The maximum zone-centre phonon frequency without LO shift, density and mean nearest-neighbour distance of 9 crystals that contain copper were calculated with SevenNet-l3i5 in SevenNet 0.13.0, and the results are collected in the following table.

```
crystal    structure  max. phonon at Γ, no LO shift (cm⁻¹)  density (g/cm³)  mean nearest-neighbour distance (Å)
Co6Cu           R-3m                                281.99             8.94                                 2.48
AlCuRh2       P4/mmm                                274.38             9.21                                 2.59
InCu2Ag           Pm                                186.10             9.10                                 2.69
Mg2ZnCuO4       P4mm                                519.33             5.16                                 2.12
Cu3Ag3Sn2       Pmm2                                171.11             9.13                                 2.78
LaCdCuPt       F-43m                                120.25            10.02                                 3.02
TaAl5CuW      P4/mmm                                356.06             7.77                                 2.67
AlCuAg2         Pmm2                                222.48             8.10                                 2.73
InCuO2           R3m                                421.76             6.12                                 2.08
```

There is a general tendency for the mean nearest-neighbour distance to be smaller in crystals whose maximum zone-centre phonon frequency without LO shift is higher, even if not every pair follows it. Mg2ZnCuO4 and InCuO2 go against this tendency. Mg2ZnCuO4 has the higher maximum zone-centre phonon frequency without LO shift (519.33 cm⁻¹ against 421.76 cm⁻¹), yet its mean nearest-neighbour distance is larger: 2.12 Å against 2.08 Å. If we split the table, the 3 crystals that contain silver come to a mean maximum zone-centre phonon frequency without LO shift of 193.23 cm⁻¹, and the remaining ones to 328.96 cm⁻¹. The maximum zone-centre phonon frequency without LO shift ranges from 120.25 cm⁻¹ for LaCdCuPt up to 519.33 cm⁻¹ for Mg2ZnCuO4.